Each row below is one of 7 crystals of space group P4/mmm, with its elastic constant C33, volume per atom and elastic constant C13 as calculated by CP2K 2026.2 using PBE.

```
crystal    C33 (GPa)  volume per atom (Å³)  C13 (GPa)
LiInS         123.19                  22.7          1
LaIn2Sn        74.97                  28.0         34
Ti2InS4I       62.35                  27.2         37
CaAg2IN        89.08                  20.8         41
BaPbO2        143.22                  20.5         46
Y2GaAg         98.89                  23.6         53
Ba2TiTaO6     308.17                  13.7         95
```

The largest volume per atom in this set belongs to LaIn2Sn (28.0 Å³). The smallest belongs to Ba2TiTaO6 (13.7 Å³). Looking at volume per atom and elastic constant C33 side by side, most crystals with a larger volume per atom show a lower elastic constant C33. An example that goes the other way: the volume per atom of LiInS (22.7 Å³) is larger than that of CaAg2IN (20.8 Å³), and still LiInS has a higher elastic constant C33, 123.19 GPa compared with 89.08 GPa. The mean volume per atom is 26.0 Å³ for the 3 crystals that contain indium and 19.6 Å³ for all the others.